# Maximum zone-centre phonon frequency without LO shift, estimated Vickers hardness and density across crystals of four elements

The table below covers 15 crystals of four elements. The maximum zone-centre phonon frequency without LO shift, estimated Vickers hardness and density in it were calculated with GFN1-xTB, using tblite.

```
crystal             max. phonon at Γ, no LO shift (cm⁻¹)  estimated Vickers hardness (GPa)  density (g/cm³)
Al6SbAsP4 (Cm)                                     418.3                              4.97            3.061
Al2Ga3As2P3 (R3m)                                  417.7                              5.18            3.754
Al6GaAs6P (Cm)                                     408.4                              4.49            3.857
Al2Ga6As7P (P3m1)                                  398.0                              4.44            4.593
Al2Ga2SbP3 (Pm)                                    397.4                              5.13            3.695
AlGa2In2P5 (R3m)                                   389.8                              4.89            3.892
Al2GaAs2P (I-4m2)                                  389.3                              4.84            3.799
AlGa2In3P6 (P3m1)                                  386.7                              4.59            4.013
AlGaIn6P8 (Pm)                                     377.5                              4.17            4.250
Ga4InAs2P3 (Cm)                                    343.1                              5.17            4.527
In6SbAsP4 (Cm)                                     339.1                              2.86            5.021
AlGa4As4P (Cm)                                     336.1                              4.52            4.556
Al2Ga4SbAs5 (P3m1)                                 333.8                              2.90            4.769
Ga6SbAsP4 (Cm)                                     323.6                              5.10            4.319
Ga8Sb2As3P3 (Pm)                                   323.1                              4.44            4.724
```

There's a tendency here in the other direction. Where the density is higher, the estimated Vickers hardness is usually lower. Not every crystal fits, though. Ga4InAs2P3 has a density of 4.527 g/cm³ against 3.857 g/cm³ for Al6GaAs6P, but its estimated Vickers hardness, at 5.17 GPa, is higher than the 4.49 GPa of Al6GaAs6P. For AlGaIn6P8 and Ga6SbAsP4 the density hardly differs (4.250 g/cm³ and 4.319 g/cm³), while the estimated Vickers hardness clearly does (4.17 GPa and 5.10 GPa).